We now look at 12 crystals that contain vanadium. Their mean nearest-neighbour distance, maximum zone-centre phonon frequency without LO shift, density and minimum optical phonon frequency, as given below, come from PET-OMat-S calculations carried out in UPET 0.3.1.

<table>
<tr><th>crystal</th><th>mean nearest-neighbour distance (Å)</th><th>max. phonon at Γ, no LO shift (cm⁻¹)</th><th>density (g/cm³)</th><th>min. optical phonon at Γ (cm⁻¹)</th></tr>
<tr><td>ZrV2C3 (I4/mmm)</td><td>2.060</td><td>703</td><td>6.05</td><td>199.51</td></tr>
<tr><td>V2C (Fd-3m)</td><td>2.013</td><td>767</td><td>5.64</td><td>187.07</td></tr>
<tr><td>Nb4VN5 (P-6m2)</td><td>2.204</td><td>653</td><td>7.68</td><td>104.29</td></tr>
<tr><td>Li2VZnO4 (P-6m2)</td><td>1.929</td><td>726</td><td>3.77</td><td>61.94</td></tr>
<tr><td>Nb5V4W (P4/mmm)</td><td>2.756</td><td>236</td><td>8.73</td><td>-32.04</td></tr>
<tr><td>NbVO4 (Imm2)</td><td>1.912</td><td>861</td><td>3.03</td><td>91.37</td></tr>
<tr><td>Nb3VC2 (P3m1)</td><td>2.155</td><td>623</td><td>7.26</td><td>62.56</td></tr>
<tr><td>Zr2VCo3Si3 (Amm2)</td><td>2.450</td><td>411</td><td>6.56</td><td>110.71</td></tr>
<tr><td>TiTa2VGe4 (P2/m)</td><td>2.564</td><td>285</td><td>8.96</td><td>-36.22</td></tr>
<tr><td>MgVPO6 (Cm)</td><td>1.669</td><td>1180</td><td>2.92</td><td>-317.61</td></tr>
<tr><td>ZrNb4VN6 (P3m1)</td><td>2.187</td><td>551</td><td>7.59</td><td>74.96</td></tr>
<tr><td>NbVW2Si5 (Cm)</td><td>2.638</td><td>402</td><td>8.47</td><td>109.01</td></tr>
</table>

We find no clear connection between the minimum optical phonon frequency and the maximum zone-centre phonon frequency without LO shift in these crystals. For the 3 crystals that contain oxygen, the mean minimum optical phonon frequency comes to -54.77 cm⁻¹. The remaining crystals average 86.65 cm⁻¹.

A negative frequency in the table above marks an imaginary phonon mode. Whenever such a mode appears, we conclude that the structure is not stable in the form that was computed.